The Young's modulus, density and Debye temperature of crystals that contain oxygen

For 8 crystals that contain oxygen, the Young's modulus, density and Debye temperature were calculated with optB88-vdW in SIESTA. The values are collected in the following table.

```
crystal                    Young's modulus (GPa)  density (g/cm³)  elastic Debye temperature (K)
Pb2SeSO6 (Pm)                               61.0             6.54                         249.85
NbAlPb2O6 (Fm-3m)                          231.4             8.44                         469.57
SrTaO3 (cubic perovskite)                  232.4             7.91                         472.46
SrCuO2 (P4/mmm)                            169.9             5.60                         482.72
IrO2 (Pa-3)                                368.9            12.53                         521.38
Ba2TiPbO6 (Fm-3m)                          206.5             7.08                         462.92
BaTaO3 (cubic perovskite)                  256.6             8.73                         468.81
Ca3SnO (Pm-3m)                             115.6             3.79                         419.67
```

With 368.9 GPa, the Young's modulus of IrO2 is the highest in the table. That of Pb2SeSO6, 61.0 GPa, is the lowest. In general, a higher density goes with a higher Young's modulus, although the trend is not strict. The comparison of Pb2SeSO6 with SrCuO2 departs from the trend: the density is 6.54 g/cm³ for Pb2SeSO6 and 5.60 g/cm³ for SrCuO2, but the Young's modulus is 61.0 GPa and 169.9 GPa, so Pb2SeSO6 has the lower value.